## Crystals of two elements and their formation energy, density and volume per atom

SIESTA 5.4.2 calculations with AM05 supplied the formation energy, density and volume per atom of the 19 crystals of two elements tabulated below. Unlike the other columns, the mean atomic mass requires no calculation beyond the formula.

```
crystal     structure  formation energy (eV/atom)  density (g/cm³)  mean atomic mass (u)  volume per atom (Å³)
Ga4C3            R-3m                        0.53             6.03                  45.0                12.396
CoAu             R-3m                        0.40            15.11                 128.0                14.059
Ni2W3            Immm                        0.14            16.33                 133.8                13.607
Ti2Ni    antifluorite                        0.14             5.38                  51.5                15.889
FeNi2     cubic Laves                        0.13             8.61                  57.7                11.132
SiC              Imm2                        0.11             3.12                  20.0                10.655
Al2W3            C2/m                        0.01            13.14                 121.1                15.304
Sb3As             R3m                        0.00             6.45                 110.1                28.343
NaCd3      Cu3Au type                       -0.02             6.82                  90.1                21.922
Al4C3            R-3m                       -0.02             2.95                  20.6                11.593
LaMg        CsCl type                       -0.10             4.49                  81.6                30.155
NaSn3      Cu3Au type                       -0.12             6.04                  94.8                26.041
NaPb3      Cu3Au type                       -0.13             9.14                 161.1                29.279
YCu         CsCl type                       -0.17             6.41                  76.2                19.749
TiRh             R-3m                       -0.47             8.44                  75.4                14.829
Pd2Si           P-62m                       -0.78             9.62                  80.3                13.867
SiO2         I4_1/amd                       -2.66             3.82                  20.0                 8.712
SiO2           P3_221                       -2.74             2.70                  20.0                12.325
HfO2           P2_1/c                       -3.61            10.24                  70.2                11.380
```

In this set the volume per atom is largest for LaMg (30.155 Å³) and smallest for SiO2 (I4_1/amd) (8.712 Å³). The volume per atom and the mean atomic mass mostly rise together in this table. Compared with Ni2W3, LaMg has a larger volume per atom, 30.155 Å³ against 13.607 Å³. Even so, its mean atomic mass of 81.6 u is lower than that of Ni2W3, 133.8 u. Split by whether they contain sodium, the crystals give mean volumes per atom of 25.747 Å³ for the 3 that do and 15.250 Å³ for the others.